Calculated formation energies of crystals of space group Pbca

For this exercise we took 9 crystals of space group Pbca and calculated their formation energies with PBEsol, using GPAW 26.7.0. The results are in the table. The column with the mean atomic mass was taken from the formulas, not from the calculations.

```
crystal	formation energy (eV/atom)	mean atomic mass (u)
ZnBi	0.1345	137.2
CdAs	-0.0414	93.7
ZnSb	0.0068	93.6
ZnSn	0.1292	92.0
HfO2	-3.5576	70.2
PdS2	-0.3337	56.8
SnO2	-1.7089	50.2
NiP	-0.5271	44.8
TiO2	-3.1017	26.6
```

Looking down the formation energy column, we found the largest value for ZnBi (0.1345 eV/atom) and the smallest for HfO2 (−3.5576 eV/atom). Next we compared the formation energy with the mean atomic mass. Crystals with a higher formation energy mostly had a higher mean atomic mass as well, though not in every case.

Not all crystals followed this. Compared with HfO2, NiP had a higher formation energy, −0.5271 eV/atom against −3.5576 eV/atom, and still a lower mean atomic mass, 44.8 u against 70.2 u. The tendency did not hold for ZnSn and CdAs either. Although ZnSn had a higher formation energy (0.1292 eV/atom, compared with −0.0414 eV/atom for CdAs), its mean atomic mass (92.0 u) was lower than that of CdAs (93.7 u). Among the crystals, 3 contain oxygen. Their mean formation energy was −2.7894 eV/atom, while the others had a mean formation energy of −0.1053 eV/atom.